**Band gap and effective electron mass of crystals of two elements**

The band gap and effective electron mass below are computed values. We got them with HLE17 in VASP 6.6.1, for 8 crystals of two elements. Structures first, then these numbers. The structures were relaxed with HSE06. Don't count the mean atomic mass as a result. It comes from the formula alone.

```
crystal,band gap (eV),electron mass (mₑ),mean atomic mass (u)
AlN (wurtzite),4.88,0.3,20
CaO (rock salt),4.51,0.7,28
ZrO2 (P2_1/c),4.03,1.8,41
Ta2O5 (C2/m),3.31,0.8,63
BeTe (zinc blende),3.16,0.4,68
ZnTe (P6_422),0.88,0.1,96
PbSe (rock salt),1.17,0.2,143
PbTe (rock salt),1.41,0.2,167
```

For the band gap, the two ends are AlN at 4.88 eV and ZnTe at 0.88 eV. Now compare the band gap with the mean atomic mass. A larger band gap mostly comes with a lower mean atomic mass. The trend isn't perfect. Compare PbTe with ZnTe. Band gap: 1.41 eV and 0.88 eV. Mean atomic mass: 167 u and 96 u. So PbTe has the larger band gap, but its mean atomic mass is higher.